### Calculation of densities for crystals of three elements

The table lists the densities of 7 crystals of three elements, as calculated at the AM05 level with SIESTA. Unlike the other quantities, the mean atomic mass follows from the composition alone and was not obtained from the calculations.

| crystal | density (g/cm³) | mean atomic mass (u) |
|---|---|---|
| AlIn3Sb4 (Pmm2) | 5.3 | 107.3 |
| ZrHf5N6 (P-6m2) | 12.9 | 89.0 |
| YHSe (P-6m2) | 5.8 | 56.3 |
| SrZn2P2 (P-3m1) | 4.6 | 56.1 |
| MgSiAs2 (P3m1) | 3.4 | 50.6 |
| YCuO2 (R-3m) | 5.0 | 46.1 |
| Li2CO3 (P6_3/mcm) | 2.5 | 12.3 |

A tendency is observed for the mean atomic mass to be higher where the density is higher. A departure from this tendency is seen for ZrHf5N6 and AlIn3Sb4. Although the density of ZrHf5N6 (12.9 g/cm³) is higher than that of AlIn3Sb4 (5.3 g/cm³), its mean atomic mass is lower, at 89.0 u against 107.3 u. That AlIn3Sb4 is less dense than ZrHf5N6 while having heavier atoms is accounted for by the volume per atom alone. It is 33.6 Å³ for AlIn3Sb4 and 11.5 Å³ for ZrHf5N6, and density is the mean atomic mass divided by this volume. Of all entries, ZrHf5N6 has the highest density and Li2CO3 the lowest, with 12.9 g/cm³ and 2.5 g/cm³ respectively.